Distance to the site's neighbours and change in volume per atom of antimony-doped crystals

PBEsol calculations in the unnamed code gave the distance to the site's neighbours and change in volume per atom listed here for 6 antimony-doped crystals.

<table>
<tr><th>crystal</th><th>crystal structure</th><th>defect</th><th>mean distance to neighbours (Å)</th><th>change in volume (%)</th></tr>
<tr><td>SnPb5Te4S2</td><td>Pm</td><td>Sb-doped, cell of 24 atoms</td><td>3.00</td><td>-0.782</td></tr>
<tr><td>MgZnO2</td><td>C2/m</td><td>Sb-doped, cell of 24 atoms</td><td>2.29</td><td>7.810</td></tr>
<tr><td>Zn4CdTe4Se</td><td>Imm2</td><td>Sb-doped, cell of 50 atoms</td><td>2.95</td><td>0.857</td></tr>
<tr><td>SrAgBiSe3</td><td>P2_1/m</td><td>Sb-doped, cell of 24 atoms</td><td>2.89</td><td>-0.750</td></tr>
<tr><td>SiGe3</td><td>P3m1</td><td>Sb-doped, cell of 48 atoms</td><td>2.63</td><td>1.425</td></tr>
<tr><td>MgSiN2</td><td>Pna2_1</td><td>Sb-doped, cell of 32 atoms</td><td>2.40</td><td>3.468</td></tr>
</table>

Of all entries, Sb-doped SnPb5Te4S2 has the largest distance to the site's neighbours, at 3.00 Å, while Sb-doped MgZnO2 has the smallest, at 2.29 Å. Broadly, distance to the site's neighbours and change in volume per atom run opposite, so a larger distance to the site's neighbours usually means a smaller change in volume per atom. Sb-doped Zn4CdTe4Se goes against this: its distance to the site's neighbours is larger than that of Sb-doped SrAgBiSe3 (2.95 Å against 2.89 Å), yet its change in volume per atom is larger (0.857 % against -0.750 %).